This table covers 8 gallium-doped crystals. For each one it gives the change in volume per atom and distance to the site's neighbours. We calculated these with PBEsol, using VASP.

| crystal | crystal structure | defect | change in volume (%) | mean distance to neighbours (Å) |
|---|---|---|---|---|
| BiSb3 | R3m | Ga-doped, cell of 28 atoms | -1.41 | 2.97 |
| Ti4AlAsC2 | P-6m2 | Ga-doped, cell of 32 atoms | -0.27 | 2.97 |
| Al3Ni | Pmmm | Ga-doped, cell of 32 atoms | -0.02 | 2.76 |
| Mg2Si | antifluorite | Ga-doped, cell of 24 atoms | -1.15 | 2.67 |
| Al6As5P | Cm | Ga-doped, cell of 36 atoms | -0.06 | 2.44 |
| ReB2 | P6_3/mmc | Ga-doped, cell of 24 atoms | 4.30 | 2.02 |
| Al2SiO5 | Pnnm | Ga-doped, cell of 32 atoms | 1.12 | 2.00 |
| Mg4TeO7 | F-43m | Ga-doped, cell of 24 atoms | 1.34 | 1.86 |

Crystals with a larger change in volume per atom mostly have a smaller distance to the site's neighbours. This is a trend, not a strict rule. An exception is Ga-doped Ti4AlAsC2. Its change in volume per atom is larger than that of Ga-doped Mg2Si, at -0.27 % against -1.15 %. Its distance to the site's neighbours is larger, though, at 2.97 Å against 2.67 Å. The largest change in volume per atom belongs to Ga-doped ReB2, with 4.30 %. The smallest change in volume per atom belongs to Ga-doped BiSb3, with -1.41 %.